The table below lists the maximum shift of a host atom, defect formation energy and maximum gap near the Fermi level of 10 point defects in crystals that contain calcium, all calculated with PBEsol in VASP 6.6.1.

\begin{tabular}{lrrrrr}
\hline
crystal & crystal structure & defect & max. shift of a host atom (Å) & defect formation energy (eV) & max. gap near the Fermi level (eV) \\
\hline
CaCdF4 & R-3m & Cd interstitial, cell of 25 atoms & 2.3 & 3.2 & 2.830 \\
CaH2CClO3 & C2/m & Li interstitial, cell of 33 atoms & 1.5 & -0.4 & 3.119 \\
CaCN2 & R-3m & Ca interstitial, cell of 33 atoms & 0.7 & 1.8 & 1.588 \\
CaHfO2F2 & R3m & F vacancy (7-fold site), cell of 23 atoms & 0.6 & 6.5 & 4.046 \\
CaWO4 & I4\_1/a & W interstitial, cell of 25 atoms & 0.4 & 3.6 & 1.507 \\
CaMg2Bi2 & P-3m1 & H interstitial, cell of 31 atoms & 0.3 & 1.1 & 0.553 \\
BaCaGa4O8 & Imm2 & Ga vacancy, cell of 27 atoms & 0.3 & 9.7 & 2.741 \\
CaV2O6 & C2/m & H interstitial, cell of 28 atoms & 0.3 & 0.0 & 2.572 \\
CaZn2P2 & P-3m1 & Ca-on-Zn antisite, cell of 30 atoms & 0.2 & -0.2 & 0.814 \\
Ca6SeSO4 & P-3m1 & O vacancy (site 2 of 2), cell of 35 atoms & 0.1 & 6.4 & 0.514 \\
\hline
\end{tabular}

The maximum gap near the Fermi level is largest for the F vacancy in CaHfO2F2 (4.046 eV) and smallest for the O vacancy in Ca6SeSO4 (0.514 eV). As a rule, though not a strict one, the maximum shift of a host atom increases along with the maximum gap near the Fermi level. Compare the F vacancy in CaHfO2F2 and the Cd interstitial in CaCdF4. The F vacancy in CaHfO2F2 has the larger maximum gap near the Fermi level, 4.046 eV against 2.830 eV, yet the maximum shift of a host atom of the F vacancy in CaHfO2F2, at 0.6 Å, is smaller than the 2.3 Å of the Cd interstitial in CaCdF4. All defects are neutral, and their energies refer to atoms exchanged with the pure elements.